**Films with (001) faces: mean nearest-neighbour distance, ionisation energy and electron affinity**

Tabulated are calculated mean nearest-neighbour distance, ionisation energy and electron affinity (r2SCAN, VASP 6.6.1) for 16 films with (001) faces.

```
crystal	crystal structure	film	mean nearest-neighbour distance (Å)	ionisation energy (eV)	electron affinity (eV)
YN(001)	rock salt	7.3 Å	2.373	3.284	2.517
KHgSe(001)	C2/m	21.7 Å	2.942	3.410	2.396
BaCuO2(001)	Cmcm	8.0 Å	2.056	3.670	2.911
LaAs(001)	rock salt	15.5 Å	3.049	3.823	3.752
YCrO3(001)	Pnma	5.2 Å	1.982	4.728	3.323
SrS(001)	rock salt	14.9 Å	2.996	4.745	1.827
RbBSe3(001)	P2_1/c	8.9 Å	2.308	4.798	2.841
TlI(001)	–	8 Å, Tl at the surface	3.188	6.030	2.540
MgTi2O5(001)	Cmcm	5.0 Å	1.815	6.228	3.043
Ag2CO3(001)	P2_1/m	9.8 Å	1.573	6.403	4.978
ScGaO3(001)	Pnma	7.5 Å	1.965	6.809	3.385
SiO2(001)	rutile	9.4 Å	1.713	7.018	3.705
TiO2(001)	Pbcn	4.9 Å	1.809	7.262	4.436
AgReO4(001)	I4_1/a	5.8 Å	1.861	7.329	5.089
Ta2ZnO6(001)	P4_2/mnm	18.3 Å	1.932	7.521	4.568
NaReO4(001)	I4_1/a	5.8 Å	1.856	8.377	4.314
```

Crystals with a larger electron affinity mostly have a higher ionisation energy as well. LaAs(001) and TlI(001) run against this trend. The electron affinity of LaAs(001) is larger (3.752 eV against 2.540 eV), but its ionisation energy is lower (3.823 eV against 6.030 eV). The trend also fails for BaCuO2(001) versus SrS(001), where the larger electron affinity of BaCuO2(001) (2.911 eV vs. 1.827 eV) is accompanied by a lower ionisation energy (3.670 eV vs. 4.745 eV).